### Crystals that contain titanium: density and mean nearest-neighbour distance

For this report, 8 crystals that contain titanium were studied. Their density and mean nearest-neighbour distance, as calculated with r2SCAN+D3(BJ)-ATM in the unnamed code, are shown in the table.

```
crystal     structure  density (g/cm³)  mean nearest-neighbour distance (Å)
TiIrO4           Cmmm              8.0                                1.969
LaTiO3           Pnma              6.4                                2.095
Ti3WO8           Immm              5.9                                1.958
TiV2RuO8         Imm2              5.2                                1.840
Ti2AlCuO6          R3              4.8                                1.896
SrTiO3            R-3              4.6                                1.997
Ti4BrN4Cl3       Fmm2              3.5                                2.156
Ti2N2O         I4/mmm              3.3                                1.881
```

Looking at the mean nearest-neighbour distance, the two ends of the range are Ti4BrN4Cl3 with 2.156 Å and TiV2RuO8 with 1.840 Å. In this table, there is no clear relation between the density and the mean nearest-neighbour distance.